Formation energy, band gap and volume per atom of crystals that contain strontium

PBEsol calculations with VASP were performed for 12 crystals that contain strontium, and the resulting formation energy, band gap and volume per atom are given in the table. Mean atomic masses were obtained from the formulae rather than from the calculations.

```
crystal,structure,formation energy (eV/atom),band gap (eV),mean atomic mass (u),volume per atom (Å³)
SrSn2PbSe6,Imm2,-0.57,0.0,100.61,27.883
SrSn3,Cu3Au type,-0.47,0.0,110.94,27.373
SrCa3S4,Pm-3m,-2.18,2.2,42.01,23.581
SrAgTeF,P4/nmm,-1.95,1.3,85.52,21.849
Sr2NiMoS6,Fm-3m,-0.91,0.0,52.22,19.911
SrY2B2O7,R32,-3.01,3.9,33.25,18.038
Sr3Cd2O5,Immm,-2.00,0.0,56.77,15.919
Sr3Tc2O8,R-3m,-2.14,0.0,44.99,14.638
BaSrZrHfO6,Cm,-3.46,3.6,59.07,14.019
Sr3Sc2HfO9,P-3m1,-3.07,0.0,45.02,13.714
BaSrNiWO6,F-43m,-2.40,0.9,56.35,12.469
SrHfTi2O6,P4/mmm,-2.85,0.0,45.78,11.332
```

A broad positive correlation between formation energy and volume per atom is observed, with a higher formation energy mostly going together with a larger volume per atom. This tendency is not followed by SrHfTi2O6 and BaSrZrHfO6. Although the formation energy of SrHfTi2O6 is higher (−2.85 eV/atom against −3.46 eV/atom), its volume per atom of 11.332 Å³ is smaller than the 14.019 Å³ of BaSrZrHfO6. A further exception was found for Sr2NiMoS6 and SrCa3S4. The higher formation energy was obtained for Sr2NiMoS6 (−0.91 eV/atom against −2.18 eV/atom), yet its volume per atom (19.911 Å³) is smaller than that of SrCa3S4 (23.581 Å³).